Using r2SCAN+D3(BJ) in GPAW 26.7.0, we calculated the minimum direct gaps of 6 crystals with the cubic perovskite structure, and the results are collected in the table below. The crystal structures had already been relaxed with PBEsol before these calculations were made. The mean atomic mass is given by the formula of each crystal, not by the calculations.

| crystal | minimum direct gap (eV) | mean atomic mass (u) |
|---|---|---|
| BaLiF3 | 7.36 | 40.3 |
| CsPbBr3 | 1.87 | 116.0 |
| LiPbF3 | 4.39 | 54.2 |
| AlBiO3 | 2.39 | 56.8 |
| CaLiF3 | 7.45 | 20.8 |
| CsPbI3 | 1.53 | 144.2 |

Rank these crystals by mean atomic mass and you get precisely their ranking by minimum direct gap, turned upside down.